## Calculated effective electron mass, effective hole mass and band gap for crystals of four elements

The following table gives calculated values of effective electron mass, effective hole mass and band gap for 6 crystals of four elements. All calculations used LDA and were run in GPAW. The geometries used here come from an earlier relaxation with r2SCAN.

```
crystal       structure  electron mass (mₑ)  hole mass (mₑ)  band gap (eV)
Al4SeC2S            I-4                0.31             0.4            1.4
ZrTiPb2O6        P4/mmm                0.27             0.4            2.2
CaY4CdSe8         F-43m                0.26             0.5            1.1
GaInTeSe           Ima2                0.21             0.3            0.4
Ge3Sb2Te3Se3         Cm                0.18             0.3            0.4
Ga3InAsP3            Cm                0.06             0.1            0.8
```

In general, the larger the effective electron mass, the larger the band gap, although the trend is not strict. Compare GaInTeSe and Ga3InAsP3: the effective electron mass is 0.21 mₑ for GaInTeSe and 0.06 mₑ for Ga3InAsP3, so GaInTeSe has the larger effective electron mass. Its band gap, however, is smaller: 0.4 eV against 0.8 eV.